# Calculated minimum direct gaps of crystals of three elements

The following 12 crystals of three elements are listed with their minimum direct gaps, as calculated with RPBE in the program Elk 10.4.9. The crystal structures had been relaxed with PBE before these calculations. The mean atomic mass requires no calculation beyond the formula, so it is not a computed result.

```
crystal          structure  minimum direct gap (eV)  mean atomic mass (u)
ZrHfO4               P-4m2                      4.4                  55.6
Rb2TeCl6             Fm-3m                      2.9                  56.8
ScGaN2               P-4m2                      2.7                  35.7
CaTiO3    cubic perovskite                      2.4                  27.2
PbTiO3    cubic perovskite                      1.7                  60.6
Y2InN3                Immm                      1.6                  55.8
AlInS3            P6_3/mmc                      1.1                  47.6
Ga2AsP               P-4m2                      0.9                  61.3
Ga2InP3               P3m1                      0.9                  57.9
Ga2AsP                P3m1                      0.8                  61.3
Pb2SeS                R-3m                      0.5                 131.4
ZrHfSe4              P-4m2                      0.5                  97.6
```

Of the crystals listed, 3 contain oxygen. Their mean minimum direct gap is 2.8 eV, while that of the others is 1.3 eV. On the whole, the crystals whose minimum direct gap is larger are those whose mean atomic mass is lower. The trend does not hold everywhere. Compared with CaTiO3, ZrHfO4 has a larger minimum direct gap (4.4 eV against 2.4 eV), but its mean atomic mass is higher (55.6 u against 27.2 u).